## Point defects in crystals that contain gallium: maximum gap near the Fermi level and maximum atomic spin moment

Below you will find 12 point defects in crystals that contain gallium, each with its maximum gap near the Fermi level and maximum atomic spin moment as calculated in the unnamed code with HSE06. The structures were not relaxed with the same method. That step had been done with PBE beforehand.

| crystal | crystal structure | defect | max. gap near the Fermi level (eV) | max. spin moment of an atom (μB) |
|---|---|---|---|---|
| GaAlN2 | Cm | Ga interstitial, cell of 49 atoms | 1.475 | 0.07 |
| ScGa3O6 | Cm | Ga vacancy (site 1 of 3), cell of 29 atoms | 1.976 | 0.78 |
| GaAlP2 | Pmn2_1 | Al vacancy, cell of 31 atoms | 1.212 | 0.32 |
| Sc2GaN3 | P3m1 | Sc vacancy (site 3 of 4), cell of 35 atoms | 0.557 | 0.65 |
| AlGaIn2O6 | P-6m2 | Zn-doped, cell of 30 atoms | 2.889 | 0.12 |
| AlGaIn4N6 | Cm | In vacancy (site 1 of 4), cell of 35 atoms | 0.595 | 0.62 |
| AlGaO3 | R32 | Ga vacancy, cell of 39 atoms | 3.642 | 0.59 |
| GaInCu2O4 | P-6m2 | N-doped, cell of 48 atoms | 0.376 | 0.32 |
| AlGa2B2N5 | Imm2 | C-doped, cell of 50 atoms | 2.111 | 0.30 |
| GaAs | zinc blende | Fe-doped, cell of 32 atoms | 0.977 | 3.66 |
| GaBO3 | R-3c | B vacancy, cell of 39 atoms | 2.916 | 0.84 |
| Al3GaO6 | R3 | Al vacancy (site 3 of 3), cell of 69 atoms | 4.995 | 0.53 |

If you sort the crystals by maximum gap near the Fermi level, the maximum atomic spin moment jumps around without any clear trend. The Al vacancy in Al3GaO6 has the largest maximum gap near the Fermi level in the table, at 4.995 eV. The smallest maximum gap near the Fermi level belongs to N-doped GaInCu2O4, at 0.376 eV. Averaged over the 6 crystals that contain oxygen, the maximum gap near the Fermi level is 2.799 eV. For the remaining crystals the mean is 1.155 eV.